### A table of crystals of three elements with their minimum direct gaps

Calculations with PBEsol in Quantum ESPRESSO 7.5 give the minimum direct gaps for the 9 crystals of three elements in the table below. We did not relax the structures with the same method: that step had already been done with PBE. Unlike the other columns, the mean atomic mass needs no calculation of this kind, since the formula alone fixes it.

\begin{tabular}{lrr}
\hline
crystal & mean atomic mass (u) & minimum direct gap (eV) \\
\hline
Au2SnS3 (Cc) & 101 & 1.2 \\
Y2Te2S (P-6m2) & 93 & 1.5 \\
Hf5SnN8 (F-43m) & 80 & 0.9 \\
Li4AgI5 (I4/mmm) & 77 & 2.6 \\
Ga3Sb2P5 (R3m) & 61 & 0.5 \\
HfTiO4 (P2\_1/m) & 48 & 3.4 \\
HfTi3O8 (Immm) & 38 & 2.1 \\
ScAlO3 (Cm) & 24 & 4.1 \\
TiSi2O6 (C222) & 22 & 4.2 \\
\hline
\end{tabular}

As a rule of thumb, a higher mean atomic mass goes with a smaller minimum direct gap in this table, with some exceptions. One exception: Y2Te2S has a higher mean atomic mass than Ga3Sb2P5 (93 u against 61 u), while its minimum direct gap is larger (1.5 eV against 0.5 eV). The 4 crystals that contain oxygen have a mean minimum direct gap of 3.5 eV, the others one of 1.3 eV.